The table lists minimum direct gap and density for 7 crystals that contain lutetium. All values were calculated with PBEsol in GPAW.

| crystal | minimum direct gap (eV) | density (g/cm³) |
|---|---|---|
| Lu2MgTiO6 (P4/mmm) | 2.491 | 7.815 |
| La5LuO9 (R3) | 3.914 | 7.260 |
| Lu2ScAlO6 (I4/m) | 3.620 | 7.913 |
| CsLuCl4 (P4_2/nmc) | 4.896 | 3.190 |
| LuPO4 (I4_1/amd) | 5.986 | 6.497 |
| LuScO3 (P3m1) | 3.933 | 7.599 |
| LuNbO4 (P-4m2) | 1.952 | 8.327 |

Where the density is higher, the minimum direct gap is mostly smaller. Lu2ScAlO6 breaks the tendency. With 7.913 g/cm³, its density is higher than the 7.815 g/cm³ of Lu2MgTiO6. Its minimum direct gap of 3.620 eV is larger than the 2.491 eV of Lu2MgTiO6. At the top for density stands LuNbO4, with 8.327 g/cm³. At the bottom stands CsLuCl4, with 3.190 g/cm³.